The following table collects the calculated band gap and formation energy of 19 crystals that contain indium. The calculations were carried out in the unnamed plane-wave code at the r2SCAN+D3(BJ) level.

```
crystal     structure  band gap (eV)  formation energy (eV/atom)
Al3Ga2InN6       P31m          2.676                     -1.0564
AlInS3            R32          2.215                     -1.0461
ScZn3InO6         R3m          1.863                     -2.1423
Al2In2As3P       Amm2          1.454                     -0.4853
Al2In2S5O          C2          1.295                     -1.2055
Sc4In3N7         C2/m          1.281                     -1.2776
GaIn3Se2S2         Pm          1.046                     -0.7029
GaIn3Se3S          Pm          0.970                     -0.6796
GaIn5Se6           Cm          0.880                     -0.6591
InTe            P-6m2          0.764                     -0.4506
CuInS2          I-42d          0.408                     -0.6901
In2GeTe         I-42d          0.251                     -0.2258
In2Cu2Se3S         C2          0.189                     -0.5718
InCuPd2         P-6m2          0.000                     -0.1597
InBiTe2S          R3m          0.000                     -0.3894
Ga2In2AsN3       P3m1          0.000                     -0.1535
InCuAu2         P-6m2          0.000                      0.0357
Sc6In2O         Fm-3m          0.000                     -1.0795
In6AsN5          P31m          0.000                     -0.0995
```

Of all crystals listed, InCuAu2 has the highest formation energy (0.0357 eV/atom) and ScZn3InO6 the lowest (-2.1423 eV/atom). Crystals with a higher formation energy tend to have a smaller band gap. The tendency does not hold for Al2In2As3P and Sc6In2O. With a formation energy of -0.4853 eV/atom, Al2In2As3P exceeds Sc6In2O (-1.0795 eV/atom), but the band gap of Al2In2As3P, 1.454 eV, is larger than that of Sc6In2O, 0.000 eV. The tendency is also violated by AlInS3 relative to Sc4In3N7. With -1.0461 eV/atom, the formation energy of AlInS3 is higher than the -1.2776 eV/atom of Sc4In3N7, whereas the band gap of AlInS3 is larger, at 2.215 eV against 1.281 eV.

Not all of these crystals are necessarily accessible in practice. Calculations of this kind do not settle the question, and some of the crystals exist only on paper.